# Crystals of space group I4/mmm compared by density of states near the Fermi level and volume per atom

For this exercise we calculated the density of states near the Fermi level and volume per atom of 13 crystals of space group I4/mmm with OFR2, using VASP 6.6.1, and collected the results in the table.

<table>
<tr><th>crystal</th><th>DOS within 0.2 eV of the Fermi level (states/eV per atom)</th><th>volume per atom (Å³)</th></tr>
<tr><td>TaNi3</td><td>0.375</td><td>11.9</td></tr>
<tr><td>V2Al</td><td>0.878</td><td>13.9</td></tr>
<tr><td>NbNi3</td><td>0.415</td><td>11.9</td></tr>
<tr><td>HgO</td><td>0.393</td><td>14.3</td></tr>
<tr><td>V2Ga</td><td>0.904</td><td>13.5</td></tr>
<tr><td>Cu3Ge</td><td>0.256</td><td>12.2</td></tr>
<tr><td>V2In</td><td>0.675</td><td>15.6</td></tr>
<tr><td>LaN2</td><td>0.641</td><td>14.0</td></tr>
<tr><td>TaAl3</td><td>0.160</td><td>15.5</td></tr>
<tr><td>Ta2Al3</td><td>0.779</td><td>16.3</td></tr>
<tr><td>LaO2</td><td>0.398</td><td>13.3</td></tr>
<tr><td>Zr4CN3</td><td>0.291</td><td>12.2</td></tr>
<tr><td>Al4CuMo</td><td>0.157</td><td>17.3</td></tr>
</table>

The volume per atom does not follow the density of states near the Fermi level in any recognisable way in this set. If we take only the 4 crystals that contain aluminium, we find a mean volume per atom of 15.8 Å³, compared with 13.2 Å³ for all others. In the series V2Al 13.9 Å³, V2Ga 13.5 Å³, V2In 15.6 Å³, one element moves down its group of the periodic table, but the volume per atom neither rises nor falls all the way.